This table holds calculated band gap and volume per atom for 19 crystals of three elements. The calculations used optB88-vdW and were run in CP2K 2026.2.

| crystal | structure | band gap (eV) | volume per atom (Å³) |
|---|---|---|---|
| RbAuI3 | C2/m | 0.5 | 41.338 |
| In4SbAs3 | Cm | 0.0 | 31.680 |
| AlGa4Sb5 | I-4m2 | 0.0 | 30.472 |
| La2CdS4 | spinel | 1.0 | 29.362 |
| CsLuS2 | R-3m | 2.2 | 27.609 |
| Cs2Pt3S4 | Fmmm | 1.5 | 27.103 |
| Al2SbAs | P-4m2 | 0.8 | 26.810 |
| Lu3InP | Pm-3m | 0.0 | 26.151 |
| TiCl2F2 | Cmmm | 1.1 | 22.773 |
| Nb2TeSe | P3m1 | 0.0 | 21.915 |
| Sc2AlP3 | P-6m2 | 0.0 | 18.432 |
| SrPd2P2 | I4/mmm | 0.0 | 18.144 |
| GeSn5N8 | Pm | 0.2 | 16.422 |
| YCuO2 | R-3m | 2.6 | 15.586 |
| Ti3W2Si3 | P6_3/mcm | 0.0 | 15.342 |
| Al2CuIr | P6_3mc | 0.0 | 15.043 |
| Si2SnO6 | C2 | 3.3 | 13.691 |
| ZrHf3C4 | Cmmm | 0.0 | 12.688 |
| YAl2N3 | Immm | 1.4 | 10.792 |

There is no clear trend linking the band gap to the volume per atom in these results. At the top of the volume per atom range is RbAuI3 with 41.338 Å³, and at the bottom is YAl2N3 with 10.792 Å³.